Results for crystals of three elements: band gaps

Calculated values of band gaps follow for 7 crystals of three elements. Method: PBEsol. Program: FLEUR MaX-R8.1. The input structures had already been relaxed using PBE. Unlike the other columns, mean atomic mass is not a calculated value. It is set by the formula.

| crystal | structure | band gap (eV) | mean atomic mass (u) |
|---|---|---|---|
| Y2ZnPt | P4/mmm | 0.0 | 110 |
| ZnAuGe2 | Pmn2_1 | 0.0 | 102 |
| GaAlSb2 | Pmc2_1 | 0.3 | 85 |
| NbTlC2 | P6_3mc | 0.2 | 80 |
| TiWSi2 | Pmc2_1 | 0.0 | 72 |
| Mg2TeSe | P-4m2 | 1.8 | 64 |
| Al4As3P | Pmm2 | 1.2 | 45 |

Sorting by band gap roughly reverses the order by mean atomic mass. A larger band gap mostly means a lower mean atomic mass. Compare GaAlSb2 and TiWSi2. Band gap: 0.3 eV and 0.0 eV. Mean atomic mass: 85 u and 72 u. So GaAlSb2 has the larger band gap but the higher mean atomic mass.